**Computed volume per atom, density and formation energy for crystals that contain lead**

We calculated the volume per atom, density and formation energy of 7 crystals that contain lead with PBEsol in VASP. The table collects the results.

| crystal | volume per atom (Å³) | density (g/cm³) | formation energy (eV/atom) |
|---|---|---|---|
| HfTiPb2O6 (P4mm) | 13.277 | 9.214 | -2.5365 |
| HgPbSe2 (R-3m) | 25.498 | 9.211 | -0.2980 |
| TaPb2BiO6 (Pmm2) | 16.683 | 8.962 | -1.7429 |
| MnPb2TeSe2 (P3m1) | 26.559 | 7.866 | -0.3371 |
| Sn2Pb2Te3Se (I4/mmm) | 31.230 | 7.401 | -0.3441 |
| Ge3SnPb4 (P3m1) | 32.941 | 7.343 | 0.2933 |
| Cs2Pb2I3Br3 (Cmmm) | 44.863 | 4.814 | -1.2881 |

A higher density mostly goes with a smaller volume per atom. HgPbSe2 runs against this tendency: its density is higher than that of TaPb2BiO6 (9.211 g/cm³ vs. 8.962 g/cm³), but its volume per atom is larger (25.498 Å³ vs. 16.683 Å³).